VASP 6.6.1 was used to calculate maximum atomic spin moment and defect formation energy at the r2SCAN level for 7 point defects in crystals that contain cobalt, and the table reports the values obtained.

```
crystal     crystal structure                               defect  max. spin moment of an atom (μB)  defect formation energy (eV)
LiCoO2                   R-3m         Co vacancy, cell of 27 atoms                             0.339                           4.0
TiCoSb           half-Heusler         Ti vacancy, cell of 23 atoms                             0.850                           3.7
VAlCo2                Heusler          V vacancy, cell of 31 atoms                             1.022                           3.5
TaCo4Ir                 F-43m         Ta vacancy, cell of 23 atoms                             1.878                           3.8
Cs2ScCoBr6              P-3m1    Cs interstitial, cell of 31 atoms                             1.950                           1.3
Fe3Co2                 I4/mmm  Fe-on-Co antisite, cell of 25 atoms                             2.986                          -0.2
FeCo                CsCl type  Fe-on-Co antisite, cell of 32 atoms                             3.012                          -0.3
```

Maximum atomic spin moment ranges from 0.339 μB for the Co vacancy in LiCoO2 to 3.012 μB for the Fe-on-Co antisite in FeCo. A larger maximum atomic spin moment is mostly accompanied by a lower defect formation energy. The tendency does not hold for the Ta vacancy in TaCo4Ir compared with the Ti vacancy in TiCoSb. Although the maximum atomic spin moment of the Ta vacancy in TaCo4Ir is larger (1.878 μB against 0.850 μB), its defect formation energy, 3.8 eV, is higher than the 3.7 eV of the Ti vacancy in TiCoSb. Defect energies are for neutral defects and for atoms exchanged with the pure elements.